Data for crystals that contain nitrogen: calculated formation energy and density of states near the Fermi level

This table collects calculated formation energy and density of states near the Fermi level for 11 crystals that contain nitrogen. The method throughout is r2SCAN, and the program is GPAW. The mean atomic mass is given from the formula of each crystal. No calculation of the structure enters it.

```
crystal      structure  formation energy (eV/atom)  mean atomic mass (u)  DOS within 0.2 eV of the Fermi level (states/eV per atom)
NbN        zinc blende                       −0.89                  53.5                                                      0.674
VRuCN             P3m1                       −0.26                  44.5                                                      0.497
Ta5WN3              Cm                       −0.87                 125.6                                                      0.426
Ta2W3N5             Cm                       −0.62                  98.3                                                      0.421
Ta4CN2          I4/mmm                       −0.91                 109.1                                                      0.398
TiNb4CN4          C2/m                       −1.22                  48.8                                                      0.393
Zr2VWN4             Cm                       −1.08                  59.2                                                      0.392
ZrCr2MoN4         P3m1                       −0.77                  43.4                                                      0.366
TaMo2CN2          P3m1                       −0.60                  68.8                                                      0.334
Ta3W3N4           P4mm                       −0.75                 115.0                                                      0.269
Nb2W3C2N3        P-6m2                       −0.56                  80.3                                                      0.234
```

Knowing the density of states near the Fermi level of a crystal here tells one little about its formation energy. The density of states near the Fermi level ranges from 0.234 states/eV per atom for Nb2W3C2N3 to 0.674 states/eV per atom for NbN.

The calculations say nothing about whether each of these crystals can actually be made, and some of them exist only on paper.